The numbers below are calculated, not measured. They give density, minimum optical phonon frequency, elastic constant C44 and elastic constant C33 for 17 crystals of space group I-4m2, from PET-MAD-S 1.6 runs in UPET 0.3.1.

<table>
<tr><th>crystal</th><th>density (g/cm³)</th><th>min. optical phonon at Γ (cm⁻¹)</th><th>C44 (GPa)</th><th>C33 (GPa)</th></tr>
<tr><td>Si5Sn</td><td>3.212</td><td>96</td><td>57</td><td>123.43</td></tr>
<tr><td>TiBN2Cl</td><td>3.346</td><td>120</td><td>0</td><td>317.89</td></tr>
<tr><td>Al5Sb3As2</td><td>4.033</td><td>57</td><td>44</td><td>86.80</td></tr>
<tr><td>Al2GaAs3</td><td>4.212</td><td>86</td><td>52</td><td>102.45</td></tr>
<tr><td>Ga2CuPS2</td><td>4.292</td><td>77</td><td>50</td><td>107.45</td></tr>
<tr><td>Al2GaAsN2</td><td>4.465</td><td>145</td><td>102</td><td>200.01</td></tr>
<tr><td>VInSi2O8</td><td>4.777</td><td>126</td><td>64</td><td>450.57</td></tr>
<tr><td>Si2GeSnC2</td><td>4.920</td><td>139</td><td>117</td><td>237.62</td></tr>
<tr><td>Zn5TeSe2S2</td><td>4.998</td><td>53</td><td>41</td><td>85.25</td></tr>
<tr><td>In2CuAsS2</td><td>5.095</td><td>51</td><td>35</td><td>81.55</td></tr>
<tr><td>LiLaGa3</td><td>5.955</td><td>71</td><td>45</td><td>90.53</td></tr>
<tr><td>NbVC</td><td>6.731</td><td>181</td><td>83</td><td>241.80</td></tr>
<tr><td>LaGa3Ag</td><td>7.469</td><td>39</td><td>44</td><td>118.72</td></tr>
<tr><td>TiAlAgRu</td><td>7.809</td><td>137</td><td>69</td><td>228.59</td></tr>
<tr><td>V3W2C5</td><td>8.028</td><td>74</td><td>58</td><td>301.58</td></tr>
<tr><td>LiTa2SbN4</td><td>10.406</td><td>101</td><td>50</td><td>430.45</td></tr>
<tr><td>WMoC</td><td>12.998</td><td>110</td><td>109</td><td>467.14</td></tr>
</table>

Of all these crystals, Si2GeSnC2 has the highest elastic constant C44 and TiBN2Cl the lowest. The values are 117 GPa and 0 GPa. There is a rough trend. A higher minimum optical phonon frequency mostly comes with a higher elastic constant C44. V3W2C5 and TiBN2Cl are a counterexample. With 120 cm⁻¹ against 74 cm⁻¹, TiBN2Cl has the higher minimum optical phonon frequency. But its elastic constant C44 is lower: 0 GPa, against 58 GPa for V3W2C5. TiAlAgRu does not follow the tendency either, compared with WMoC. Its minimum optical phonon frequency is higher, at 137 cm⁻¹ against 110 cm⁻¹. Its elastic constant C44 is lower, though, at 69 GPa against 109 GPa. For TiAlAgRu the minimum optical phonon frequency is 137 cm⁻¹, for Si2GeSnC2 it is 139 cm⁻¹, so nearly the same. The elastic constant C44 is 69 GPa for TiAlAgRu but 117 GPa for Si2GeSnC2. The 4 crystals that contain carbon have a mean elastic constant C44 of 92 GPa. The others average 50 GPa.